### Crystals of space group P-3m1: mean nearest-neighbour distance, density and lattice thermal conductivity at 300 K

The following table contains mean nearest-neighbour distance, density and lattice thermal conductivity at 300 K for 6 crystals of space group P-3m1. The values were calculated with UPET 0.3.1 at the PET-OMat-S+D3(BJ) level. No calculation is required for the mean atomic mass, which is determined by the formula.

| crystal | mean nearest-neighbour distance (Å) | mean atomic mass (u) | density (g/cm³) | lattice thermal conductivity at 300 K (W/(m K)) |
|---|---|---|---|---|
| Sc2GaN3 | 2.19 | 34 | 5.230 | 11.01 |
| CaMg2As2 | 2.71 | 48 | 3.500 | 6.87 |
| BaMg2P2 | 2.74 | 50 | 3.367 | 6.44 |
| La2SO2 | 2.53 | 68 | 5.850 | 10.90 |
| SrMg2Sb2 | 2.95 | 76 | 4.292 | 6.83 |
| BaCd2P2 | 2.77 | 85 | 5.606 | 5.12 |

The mean nearest-neighbour distance is mostly smaller where the lattice thermal conductivity at 300 K is higher. An exception is formed by SrMg2Sb2 and BaMg2P2: the lattice thermal conductivity at 300 K of SrMg2Sb2 (6.83 W/(m K)) is higher than that of BaMg2P2 (6.44 W/(m K)), yet its mean nearest-neighbour distance (2.95 Å) is larger than that of BaMg2P2 (2.74 Å). Among the crystals listed, SrMg2Sb2 has the largest mean nearest-neighbour distance, at 2.95 Å, and Sc2GaN3 the smallest, at 2.19 Å.